# Computed ionisation energy, surface energy, minimum direct gap and electron affinity of films with (010) faces

The table lists the ionisation energy, surface energy, minimum direct gap and electron affinity of 11 films with (010) faces, calculated with PBE in VASP.

| crystal | crystal structure | film | ionisation energy (eV) | surface energy (J/m²) | minimum direct gap (eV) | electron affinity (eV) |
|---|---|---|---|---|---|---|
| AgBiS(010) | Pnma | 6.6 Å | 4.822 | 0.173 | 0.746 | 4.3 |
| In2Te2S(010) | Cm | 4.3 Å | 5.392 | 0.198 | 1.739 | 3.8 |
| ZnHg2Se2S(010) | Cm | 6.3 Å | 5.587 | 0.210 | 1.070 | 4.5 |
| B2AsN(010) | C2/m | 6.5 Å | 5.034 | 0.347 | 0.313 | 4.7 |
| GaIn3Sb4(010) | Cm | 11.5 Å | 4.529 | 0.360 | 0.487 | 4.0 |
| NbVO5(010) | Cm | 9.3 Å | 6.733 | 0.544 | 1.810 | 5.0 |
| Al3GaAs3P(010) | Cm | 6.0 Å | 5.358 | 0.756 | 0.412 | 5.0 |
| Al2AsP(010) | Cm | 7.9 Å | 5.552 | 0.776 | 1.515 | 4.3 |
| MgZnO2(010) | Cm | 5.0 Å | 5.627 | 1.151 | 2.136 | 3.5 |
| InAlN2(010) | Pmc2_1 | 17.4 Å | 5.062 | 1.450 | 1.075 | 4.2 |
| ScAl3Ga2N6(010) | C2/m | 8.9 Å | 4.933 | 2.511 | 0.223 | 4.7 |

We found no systematic connection between the surface energy and the ionisation energy here. The surface energy ranged from 0.173 J/m² for AgBiS(010) to 2.511 J/m² for ScAl3Ga2N6(010).